### Calculated net spin moment per atom and band gap of crystals of space group R-3 that contain oxygen

For 11 crystals of space group R-3 that contain oxygen, the net spin moment per atom and band gap were calculated in GPAW with PBEsol, and the table collects the results. The structures had been relaxed beforehand with PBE. The mean atomic mass was derived from the formula rather than computed.

```
crystal   net moment per atom (μB)  mean atomic mass (u)  band gap (eV)
LiNiPO4                        0.0                    23           1.46
AlFeO3                         0.0                    26           0.85
LiCuPO4                        0.0                    24           0.00
CoNiC2O6                       0.1                    24           0.27
ZnNiC2O6                       0.2                    24           1.55
VInB2O6                        0.2                    28           0.17
TiVO3                          0.3                    29           0.00
TiNiO3                         0.4                    31           0.82
ZrMnB2O6                       0.5                    26           1.94
TiCoO3                         0.6                    31           0.00
TiFeO3                         0.8                    30           0.00
```

Averaged over the 4 crystals that contain titanium, the net spin moment per atom was 0.5 μB, compared with 0.1 μB for the others. Crystals with a higher mean atomic mass mostly had a larger net spin moment per atom as well. One exception was AlFeO3: its mean atomic mass was higher than that of ZnNiC2O6 (26 u against 24 u), yet its net spin moment per atom was smaller (0.0 μB against 0.2 μB).